### Maximum atomic spin moment and maximum gap near the Fermi level of point defects in crystals that contain silicon

In this section we look at 16 point defects in crystals that contain silicon, whose maximum atomic spin moment and maximum gap near the Fermi level were calculated with HSEsol in VASP and are given in the table below. All crystal structures had first been relaxed with PBEsol, and the calculations were then carried out on those structures.

| crystal | crystal structure | defect | max. spin moment of an atom (μB) | max. gap near the Fermi level (eV) |
|---|---|---|---|---|
| Cs2SiSe3 | C2/m | 16.7% Al | 0.15 | 2.80 |
| SiGe2Sn3N8 | Pm | Al-doped, cell of 28 atoms | 0.20 | 1.74 |
| TiSiC2 | P3m1 | Ta-doped, cell of 36 atoms | 0.14 | 1.16 |
| Li2SiO3 | Cmc2_1 | Si vacancy, cell of 35 atoms | 0.80 | 4.19 |
| NbInSi2O8 | I-4m2 | Si vacancy (site 2 of 2), cell of 35 atoms | 0.73 | 1.99 |
| LuNbSi2O8 | I-4m2 | Ga-doped, cell of 36 atoms | 0.09 | 3.94 |
| MgSiN2 | Pna2_1 | Si vacancy, cell of 31 atoms | 0.58 | 2.58 |
| SiO2 | P3_221 | 16.7% N | 0.58 | 3.68 |
| Si2GeN4 | Pm | 6.25% S | 0.09 | 1.89 |
| SiGeO4 | Pmmm | 25% Fe | 1.81 | 1.79 |
| Si3Ge3N8 | R3 | Ge vacancy, cell of 27 atoms | 0.58 | 2.21 |
| SiGeN2O | P2_1 | 12.5% S | 0.32 | 2.03 |
| SiSn3O8 | Cmmm | N-doped, cell of 24 atoms | 0.63 | 3.04 |
| Mg4TiSiO8 | P3m1 | 12.5% F | 0.87 | 4.67 |
| MgSiO3 | C2/m | 25% Al | 0.50 | 4.64 |
| Si3N4 | P31c | N vacancy (site 2 of 4), cell of 27 atoms | 0.11 | 3.10 |

In the table, Mg4TiSiO8 with 12.5% F has the largest maximum gap near the Fermi level and Ta-doped TiSiC2 the smallest, with values of 4.67 eV and 1.16 eV respectively. For these crystals, knowing the maximum gap near the Fermi level tells us little about the maximum atomic spin moment, since the two are not clearly related here. For the 3 crystals that contain magnesium, the mean maximum gap near the Fermi level is 3.96 eV, and for all the others it is 2.58 eV.